## Calculated net spin moments per atom of crystals that contain silicon

The table covers 9 crystals that contain silicon. Its columns give the net spin moments per atom, as calculated with PW91 in VASP. Structure relaxation was done earlier, with PBE. The mean atomic mass depends only on the formula. The calculations do not affect it.

<table>
<tr><th>crystal</th><th>structure</th><th>net moment per atom (μB)</th><th>mean atomic mass (u)</th></tr>
<tr><td>Sc2CoSiN4</td><td>P-6m2</td><td>0.17</td><td>29.12</td></tr>
<tr><td>Sc2CrSiN4</td><td>P-6m2</td><td>0.39</td><td>28.25</td></tr>
<tr><td>Sc2MnSiN4</td><td>P-6m2</td><td>0.53</td><td>28.62</td></tr>
<tr><td>V6GaSi</td><td>Pm-3</td><td>0.00</td><td>50.43</td></tr>
<tr><td>CoPtRu2Si4</td><td>Pm</td><td>0.04</td><td>71.06</td></tr>
<tr><td>CeAu4Si2</td><td>Cmmm</td><td>0.11</td><td>140.60</td></tr>
<tr><td>V2Si3C5</td><td>P3m1</td><td>0.01</td><td>24.62</td></tr>
<tr><td>ZrFe3Mo3Si6</td><td>Cmm2</td><td>0.47</td><td>55.01</td></tr>
<tr><td>Fe5Si3</td><td>P6_3/mcm</td><td>0.90</td><td>45.44</td></tr>
</table>

Fe5Si3 has the largest net spin moment per atom in the table (0.90 μB). The smallest belongs to V6GaSi (0.00 μB). Knowing the mean atomic mass of a crystal in this table says little about its net spin moment per atom.